Fermi velocity and formation energy of crystals that contain silicon

For 8 crystals that contain silicon I calculated the Fermi velocity and formation energy with LDA, using VASP 6.6.1, and collected the results below. Mean atomic mass comes from the formula alone, not from the calculations.

```
crystal	structure	mean Fermi velocity (×10⁵ m/s)	mean atomic mass (u)	formation energy (eV/atom)
SiGe2	I4/mmm	12.0	58	0.3766
Si2GeC	R3m	8.4	35	0.3299
SiPbAs2	P3m1	6.5	96	0.2661
GaSi	I-4m2	11.9	49	0.2110
NiIrSi	half-Heusler	3.8	93	-0.0277
ZrVSi2	Pmmm	3.7	50	-0.3993
NbNiSi	half-Heusler	3.2	60	-0.4431
ZrNbSi2	Pmmm	5.1	60	-0.4897
```

As a rule, though with exceptions, the formation energy is higher where the Fermi velocity is higher. Compare ZrNbSi2 and ZrVSi2: ZrNbSi2 has a Fermi velocity of 5.1 ×10⁵ m/s and ZrVSi2 one of 3.7 ×10⁵ m/s, so ZrNbSi2 has the higher Fermi velocity. Its formation energy is lower, though: -0.4897 eV/atom for ZrNbSi2, -0.3993 eV/atom for ZrVSi2. Of all the crystals here, NbNiSi has the lowest Fermi velocity, 3.2 ×10⁵ m/s, and SiGe2 the highest, 12.0 ×10⁵ m/s.